The table lists 15 crystals that contain dysprosium with their net spin moment per atom outside the frozen 4f shells and volume per atom. All values were calculated with PBE+U in VASP.

<table>
<tr><th>crystal</th><th>net moment per atom, without frozen 4f (μB)</th><th>volume per atom (Å³)</th></tr>
<tr><td>DyMn4Co3O12 (Im-3)</td><td>1.100</td><td>10.2</td></tr>
<tr><td>DyZn3Cr4O12 (Im-3)</td><td>0.450</td><td>10.2</td></tr>
<tr><td>DyCoO3 (Pnma)</td><td>0.000</td><td>10.5</td></tr>
<tr><td>DyTmV2O6 (Pmc2_1)</td><td>0.000</td><td>11.5</td></tr>
<tr><td>Dy2Cr2O7 (I4_1/a)</td><td>0.364</td><td>11.5</td></tr>
<tr><td>SmDyV2O6 (Pmc2_1)</td><td>0.000</td><td>11.9</td></tr>
<tr><td>DyCrAgO4 (P4/nmm)</td><td>0.286</td><td>12.5</td></tr>
<tr><td>DyCrTeO6 (P-31c)</td><td>0.333</td><td>12.7</td></tr>
<tr><td>SrDyMn2O5 (P4/nmm)</td><td>0.000</td><td>13.2</td></tr>
<tr><td>Ba2DyCoO5 (P2_1)</td><td>0.000</td><td>16.9</td></tr>
<tr><td>K3DyV2O8 (P-3m1)</td><td>0.000</td><td>17.2</td></tr>
<tr><td>Gd2DyGa9Au2 (C2/m)</td><td>0.000</td><td>19.6</td></tr>
<tr><td>EuDy3Pd4Ge4 (Pmmn)</td><td>0.589</td><td>20.2</td></tr>
<tr><td>EuDyCuS3 (Pnma)</td><td>1.167</td><td>21.9</td></tr>
<tr><td>EuDy2S4 (Pnma)</td><td>1.000</td><td>24.5</td></tr>
</table>

Split the table in two. The 3 crystals that contain europium have a mean net spin moment per atom outside the frozen 4f shells of 0.919 μB. The remaining ones average 0.211 μB. The net spin moment per atom outside the frozen 4f shells does not follow the volume per atom in any clear way here.